Table of defect formation energy, outward shift of the neighbours and maximum shift of a host atom for carbon vacancies

For 12 carbon vacancies, the defect formation energy, outward shift of the neighbours and maximum shift of a host atom were calculated with PBEsol using VASP, and the results are given below.

| crystal | crystal structure | defect | defect formation energy (eV) | mean outward shift of neighbours (Å) | max. shift of a host atom (Å) |
|---|---|---|---|---|---|
| TaNbC2 | P2/m | C vacancy (site 3 of 4), cell of 23 atoms | 0.4 | 0.054 | 0.07 |
| Si3GeSnC3 | P3m1 | C vacancy (site 1 of 3), −1.5% biaxial strain in the (0001) plane, cell of 31 atoms | -1.4 | -0.272 | 1.27 |
| ZrHf7C4N4 | Fmm2 | C vacancy (site 1 of 2), cell of 31 atoms | 2.0 | 0.075 | 0.09 |
| Ti4C3 | C2/m | C vacancy (5-fold site), +3% biaxial strain in the (10-10) plane, cell of 27 atoms | 0.7 | 0.018 | 0.32 |
| SiC | zinc blende | C vacancy, cell of 53 atoms | 4.3 | 0.023 | 0.02 |
| Nb2InC | P6_3/mmc | C vacancy, cell of 31 atoms | 2.7 | -0.025 | 0.04 |
| Zr2SnC | P6_3/mmc | C vacancy, cell of 31 atoms | 3.1 | 0.069 | 0.07 |
| WMoC2 | Pmm2 | C vacancy (next to 4 Mo and 2 W), cell of 31 atoms | 2.5 | 0.017 | 0.03 |
| YC2 | I4/mmm | C vacancy, cell of 23 atoms | 0.5 | -0.501 | 0.50 |
| TiWMoC2 | R3m | C vacancy (next to 3 Mo and 3 W), cell of 34 atoms | -0.8 | -0.048 | 0.09 |
| TaW2C3 | P-6m2 | C vacancy (next to 6 W), cell of 23 atoms | 2.2 | 0.020 | 0.04 |
| SiSnC2 | P3m1 | C vacancy (next to 3 Si and 1 Sn), cell of 31 atoms | 2.1 | 0.266 | 0.46 |

A higher defect formation energy is, as a rule, accompanied by a smaller maximum shift of a host atom. The C vacancy in SiSnC2 departs from this pattern relative to the C vacancy in TaNbC2. Its defect formation energy is higher, 2.1 eV against 0.4 eV, while its maximum shift of a host atom is larger, 0.46 Å against 0.07 Å. The 3 crystals that contain tin have a mean maximum shift of a host atom of 0.60 Å, the others one of 0.13 Å. The largest maximum shift of a host atom in the table belongs to the C vacancy in Si3GeSnC3, at 1.27 Å, and the smallest to the C vacancy in SiC, at 0.02 Å. Only neutral defects are considered. Atoms removed or added are exchanged with the pure elements.